Computed data for crystals that contain lanthanum: density and volume per atom

For 9 crystals that contain lanthanum, the table gives the density and volume per atom as calculated with PBE in the unnamed code. Mean atomic masses are taken from the formulas, not from the calculations.

| crystal | structure | density (g/cm³) | mean atomic mass (u) | volume per atom (Å³) |
|---|---|---|---|---|
| CsLa5 | P4/mmm | 4.34 | 137.9 | 52.7 |
| La4LuF3 | P6/mmm | 5.64 | 98.5 | 29.0 |
| LaZr | P4/mmm | 6.69 | 115.1 | 28.6 |
| La3F | Fm-3m | 6.44 | 108.9 | 28.1 |
| La3N2 | P4/mmm | 5.31 | 88.9 | 27.8 |
| LaSc3S | Pm-3m | 4.02 | 61.2 | 25.3 |
| La3O | Im-3m | 7.18 | 108.2 | 25.0 |
| La2O3 | P321 | 4.68 | 65.2 | 23.1 |
| LaH | I4/mmm | 6.35 | 70.0 | 18.3 |

A larger volume per atom mostly goes with a higher mean atomic mass. Against this tendency, La4LuF3 has a larger volume per atom than La3F (29.0 Å³ and 28.1 Å³) and still a lower mean atomic mass (98.5 u and 108.9 u). CsLa5 has the largest volume per atom in the table (52.7 Å³), and LaH has the smallest volume per atom (18.3 Å³). With almost equal volume per atom (25.3 Å³ vs. 25.0 Å³), LaSc3S and La3O still differ clearly in mean atomic mass (61.2 u vs. 108.2 u).